**A table of minimum direct gap, surface energy and ionisation energy for films that contain gallium**

The table gives calculated minimum direct gap, surface energy and ionisation energy for 10 films that contain gallium. The calculations were done in GPAW with local orbitals at the PBE level.

| crystal | crystal structure | film | minimum direct gap (eV) | surface energy (J/m²) | ionisation energy (eV) |
|---|---|---|---|---|---|
| GaInSb2(11-20) | P3m1 | 4.5 Å | 1.396 | 0.31 | 4.9 |
| LiGaS2(11-20) | R3m | 7.2 Å | 3.106 | 0.18 | 6.3 |
| Ga2In3As5(010) | Cm | 8.5 Å | 0.974 | 0.49 | 4.8 |
| GaAs(11-20) | wurtzite | 8.1 Å | 1.469 | 0.51 | 5.1 |
| Ga2InSb2As(11-20) | P3m1 | 4.4 Å | 1.482 | 0.33 | 4.8 |
| GaIn2Sb3(100) | I-4m2 | 9.2 Å | 0.551 | 0.40 | 4.4 |
| Ga5Sb4As(100) | Imm2 | 8.7 Å | 0.858 | 0.48 | 4.5 |
| GaSb(10-10) | wurtzite | 11.4 Å | 0.674 | 0.40 | 4.4 |
| GaInSbAs(11-20) | R3m | 6.6 Å | 0.515 | 0.50 | 4.7 |
| Ga5Sb2As3(100) | C2 | 9.4 Å | 0.886 | 0.70 | 4.4 |

Most of the time, the crystals whose ionisation energy is higher are also the ones whose minimum direct gap is larger. One case that goes against this is GaInSbAs(11-20) compared with Ga5Sb2As3(100). With an ionisation energy of 4.7 eV against 4.4 eV, GaInSbAs(11-20) has the higher ionisation energy, but its minimum direct gap of 0.515 eV is smaller than the 0.886 eV of Ga5Sb2As3(100).

LiGaS2(11-20) comes out with the largest minimum direct gap in the table, 3.106 eV, while GaInSbAs(11-20) has the smallest, 0.515 eV. We split the table into the 7 crystals that contain antimony and the others. The mean minimum direct gap is 0.909 eV for the first group and 1.850 eV for the second.